## Values of mean nearest-neighbour distance, elastic constant C44 and Debye temperature in crystals of two elements

For 13 crystals of two elements I have put together the mean nearest-neighbour distance, elastic constant C44 and Debye temperature below. None of these numbers are measured. They come from HSE06 calculations run in the unnamed plane-wave code.

| crystal | mean nearest-neighbour distance (Å) | C44 (GPa) | elastic Debye temperature (K) |
|---|---|---|---|
| TiPd7 (Fm-3m) | 2.7589 | 102.78 | 331.2 |
| VMo7 (P4/mmm) | 2.6927 | 107.53 | 489.6 |
| VRu3 (Cu3Au type) | 2.6519 | 207.40 | 543.1 |
| AuSi (NiAs type) | 2.6268 | 10.79 | 176.8 |
| Zn2Ge (antifluorite) | 2.6079 | 33.72 | 261.5 |
| Cu7Ge (Fm-3m) | 2.5919 | 84.09 | 358.8 |
| SrO (NiAs type) | 2.5667 | 35.07 | 396.7 |
| Cu2Mo (P6/mmm) | 2.4614 | 57.74 | 421.5 |
| Mg2C (antifluorite) | 2.3445 | 61.17 | 817.9 |
| ScN (zinc blende) | 2.1061 | 79.76 | 529.9 |
| MgO (wurtzite) | 1.9712 | 64.67 | 615.2 |
| TiO2 (rutile) | 1.9385 | 132.51 | 827.7 |
| Be2C (antifluorite) | 1.8646 | 218.82 | 1721.5 |

Of the crystals in the table, Be2C has the highest Debye temperature (1721.5 K) and AuSi the lowest Debye temperature (176.8 K). There is a tendency for a higher Debye temperature to go with a smaller mean nearest-neighbour distance. It is a tendency, not a strict rule. Compare VRu3 with SrO: the Debye temperature is 543.1 K for VRu3 and 396.7 K for SrO, so VRu3 has the higher Debye temperature. Even so, its mean nearest-neighbour distance of 2.6519 Å is larger than the 2.5667 Å of SrO.